Calculated effective electron mass, density and minimum direct gap of crystals that contain caesium

The table lists the effective electron mass, density and minimum direct gap of 10 crystals that contain caesium, calculated with PBEsol in CP2K 2026.2. The column for mean atomic mass follows directly from each formula and involves no calculation of the crystal. Some of these crystals exist only on paper, and calculations of this kind do not show which ones can be made.

<table>
<tr><th>crystal</th><th>electron mass (mₑ)</th><th>mean atomic mass (u)</th><th>density (g/cm³)</th><th>minimum direct gap (eV)</th></tr>
<tr><td>Cs2BiSbO4 (C2)</td><td>0.8</td><td>82.6</td><td>5.7</td><td>2.08</td></tr>
<tr><td>Cs4TiSnCl12 (P4/mmm)</td><td>3.4</td><td>62.4</td><td>3.4</td><td>2.31</td></tr>
<tr><td>CsBrO3 (R3m)</td><td>0.9</td><td>52.2</td><td>4.3</td><td>3.72</td></tr>
<tr><td>CsKIBr (P4mm)</td><td>0.4</td><td>94.7</td><td>3.3</td><td>3.87</td></tr>
<tr><td>Cs2NaAlCl6 (Fm-3m)</td><td>0.4</td><td>52.8</td><td>3.3</td><td>3.89</td></tr>
<tr><td>CsZnF3 (cubic perovskite)</td><td>0.4</td><td>51.1</td><td>5.6</td><td>4.12</td></tr>
<tr><td>CsBaBr3 (Pnma)</td><td>0.3</td><td>102.0</td><td>4.1</td><td>4.15</td></tr>
<tr><td>CsCdF3 (cubic perovskite)</td><td>0.4</td><td>60.5</td><td>5.5</td><td>4.21</td></tr>
<tr><td>CsNaF2 (R-3m)</td><td>0.5</td><td>48.5</td><td>4.2</td><td>5.59</td></tr>
<tr><td>Cs2SiF6 (Fm-3m)</td><td>0.5</td><td>45.3</td><td>3.8</td><td>7.11</td></tr>
</table>

In this table, the mean atomic mass and the density show no clear relation. CsBrO3 and Cs2NaAlCl6 have nearly the same mean atomic mass (52.2 u and 52.8 u) but clearly different densities (4.3 g/cm³ and 3.3 g/cm³).